### Crystals of space group C2/m: Young's modulus and longitudinal speed of sound

Each row of the table is one of 14 crystals of space group C2/m. The columns give the Young's modulus and longitudinal speed of sound. All entries were obtained with MACE-MPA-0 in MACE 0.3.16.

| crystal | Young's modulus (GPa) | longitudinal speed of sound (km/s) |
|---|---|---|
| Co3Pd2Si10 | 137.1 | 6.776 |
| Hf3CrN4 | 255.0 | 5.343 |
| ZrHf2TiO2 | 186.3 | 5.231 |
| HfTaSi4 | 262.2 | 6.002 |
| RuSnPb2O6 | 132.1 | 4.721 |
| VW2Ge6 | 287.8 | 5.508 |
| AlGa2Ag3O6 | 157.2 | 5.796 |
| In4GeO8 | 103.8 | 4.684 |
| V2Cd2O7 | 72.2 | 5.132 |
| Ti4AlN5 | 382.6 | 9.432 |
| ZrHfTiN3 | 337.0 | 6.993 |
| MgMoPb2O6 | 142.3 | 5.022 |
| La2AlNiO6 | 127.2 | 5.635 |
| Fe3Pd | 99.0 | 4.547 |

- Where the Young's modulus is higher, the longitudinal speed of sound is mostly higher too.
- Hf3CrN4 and Co3Pd2Si10 go against this tendency. Hf3CrN4 has the higher Young's modulus, 255.0 GPa against 137.1 GPa. Yet its longitudinal speed of sound is lower, 5.343 km/s against 6.776 km/s.
- Taken together, the 3 crystals that contain nitrogen average 324.9 GPa in Young's modulus. The remaining crystals average 155.2 GPa.
- No crystal in the table exceeds the Young's modulus of Ti4AlN5, which is 382.6 GPa. None falls below that of V2Cd2O7, which is 72.2 GPa.

These calculations do not show whether every crystal here can be made. Some of them exist only on paper.